For 8 crystals that contain gallium, the band gap and mean nearest-neighbour distance were calculated with PBEsol in VASP and collected in the table below.

| crystal | band gap (eV) | mean nearest-neighbour distance (Å) |
|---|---|---|
| V3Ga3P8 (P-6) | 0.0 | 2.30 |
| Ga2InSbAsP (Pmn2_1) | 0.0 | 2.47 |
| GaInAs2 (F-43m) | 0.0 | 2.51 |
| Y4AlGa3N8 (P3m1) | 1.2 | 2.04 |
| AlGa9In2N12 (Cm) | 1.5 | 1.95 |
| Ga4AsP3 (R-3m) | 0.0 | 2.53 |
| YScGa2N4 (R3m) | 0.6 | 2.21 |
| Ga2InAu3C3 (P-62m) | 0.0 | 2.07 |

A larger band gap mostly went together with a smaller mean nearest-neighbour distance. Not every crystal followed this tendency. YScGa2N4, with a band gap of 0.6 eV, had a larger band gap than Ga2InAu3C3 (0.0 eV), yet its mean nearest-neighbour distance of 2.21 Å was larger than the 2.07 Å of Ga2InAu3C3. The largest mean nearest-neighbour distance was calculated for Ga4AsP3, at 2.53 Å, and the smallest mean nearest-neighbour distance for AlGa9In2N12, at 1.95 Å. These calculations gave no evidence on whether all the crystals can be made, and some are known only on paper.